### Computed elastic constant C12, Debye temperature, elastic constant C44 and mean nearest-neighbour distance of crystals of three elements

For 8 crystals of three elements, we calculated elastic constant C12, Debye temperature, elastic constant C44 and mean nearest-neighbour distance with PET-OMat-S+D3(BJ) as implemented in UPET 0.3.1, and the results are collected below.

```
crystal    structure  C12 (GPa)  elastic Debye temperature (K)  C44 (GPa)  mean nearest-neighbour distance (Å)
InHO2           Pa-3     115.70                         497.92       66.0                                 1.46
CaMg2S3        P-3m1      43.68                         531.51       55.4                                 2.63
Lu2HgS4       spinel      61.87                         224.30       38.4                                 2.59
AlIn4As5       I-4m2      25.68                         252.19       36.9                                 2.59
In4SbP3        P-43m      44.23                         253.09       36.1                                 2.60
Zn5Te3Se2      I-4m2      23.87                         230.59       32.1                                 2.54
GaAlSb2          R3m      30.93                         263.82       25.5                                 2.66
Sr3NCl3        Pm-3m      11.83                         328.95       21.5                                 2.85
```

On the whole, the elastic constant C44 follows the elastic constant C12: a crystal with a higher elastic constant C12 usually has a higher elastic constant C44. The tendency does not hold for Lu2HgS4 and CaMg2S3. The elastic constant C12 is 61.87 GPa for Lu2HgS4 and 43.68 GPa for CaMg2S3, while the elastic constant C44 is 38.4 GPa and 55.4 GPa respectively, so the elastic constant C44 of Lu2HgS4 is lower. Among the crystals that contain indium, 3 in number, the mean elastic constant C12 is 61.87 GPa. For the other crystals it is 34.44 GPa. With elastic constants C12 of 43.68 GPa and 44.23 GPa, CaMg2S3 and In4SbP3 are almost alike in this respect, yet their elastic constants C44 differ clearly (55.4 GPa and 36.1 GPa).